### Minimum direct gap and effective electron mass across crystals that contain yttrium

The rows hold 20 crystals that contain yttrium. Their minimum direct gap and effective electron mass are calculated values, obtained with PBEsol in SIESTA. The structures were relaxed beforehand with PBE.

```
crystal      structure  minimum direct gap (eV)  electron mass (mₑ)
YGa4N5            R-3m                     0.59               0.227
YSc2Al2GaN6         C2                     1.74               0.400
YAl3O6            C2/m                     4.34               0.386
Ba2YCu5S6         C2/m                     1.08               0.525
LaYAl2O6          Imm2                     4.10               0.792
YAl3N4            C2/m                     2.14               0.456
LaYGa2O6        P4/mmm                     3.07               0.537
YGa5N6            P3m1                     1.52               0.160
YScAl2Ga4N8      I-4m2                     2.20               0.229
LaYAl2O6           R32                     4.53               1.305
CaYGaO4           I4mm                     4.10               0.621
YTaO4           P2_1/c                     3.75               1.367
YGaO3           I4/mcm                     3.60               0.800
Y4Ga3BN8            Pm                     0.53               0.270
CaY2S4          spinel                     2.37               0.506
YAlO3             R-3c                     5.03               1.091
LuYSc2O6        P4/mmm                     2.50               0.526
LuYGa2O6        P4/mmm                     3.02               0.478
KYO2              R-3m                     4.02               0.697
YAlGa2N4            Pm                     1.97               0.205
```

Sort the rows by minimum direct gap, and the effective electron mass mostly rises along with it. One exception is YAl3O6. Its minimum direct gap is larger than that of LaYGa2O6, 4.34 eV against 3.07 eV. Yet its effective electron mass is smaller, 0.386 mₑ against 0.537 mₑ. YScAl2Ga4N8 and Ba2YCu5S6 likewise go against the tendency. With 2.20 eV, YScAl2Ga4N8 has the larger minimum direct gap of the two. Ba2YCu5S6 has 1.08 eV. Yet the effective electron mass of YScAl2Ga4N8, 0.229 mₑ, is smaller than that of Ba2YCu5S6, 0.525 mₑ.